Crystals of space group R3m that contain phosphorus: elastic constant C33, volume per atom and elastic constant C44

Using UPET 0.3.1 and PET-OMAD-S, the elastic constant C33, volume per atom and elastic constant C44 were calculated for 9 crystals of space group R3m that contain phosphorus. The results are tabulated below.

```
crystal,C33 (GPa),volume per atom (Å³),C44 (GPa)
CdSnBiP,60,30.6,5
CdSnSbP,78,29.7,15
In5Sb4P,83,32.6,18
CdSnAsP,88,26.8,19
In5As2PN2,143,22.1,22
Al4As3P,137,22.3,33
Al3Ga2AsP4,151,20.8,36
CaSnPN,149,17.1,37
GaB4P2N3,555,9.2,127
```

The highest elastic constant C33 in the table belongs to GaB4P2N3 (555 GPa), and the lowest to CdSnBiP (60 GPa). Crystals with a higher elastic constant C33 tend to have a higher elastic constant C44 as well, although the trend is not without exceptions. A case that does not fit is the comparison of In5As2PN2 (elastic constant C33 143 GPa, elastic constant C44 22 GPa) with Al4As3P (elastic constant C33 137 GPa, elastic constant C44 33 GPa), where the higher elastic constant C33 is accompanied by a lower elastic constant C44. Going down the group, the elastic constant C33 falls with every step (CdSnAsP 88 GPa, CdSnSbP 78 GPa, CdSnBiP 60 GPa).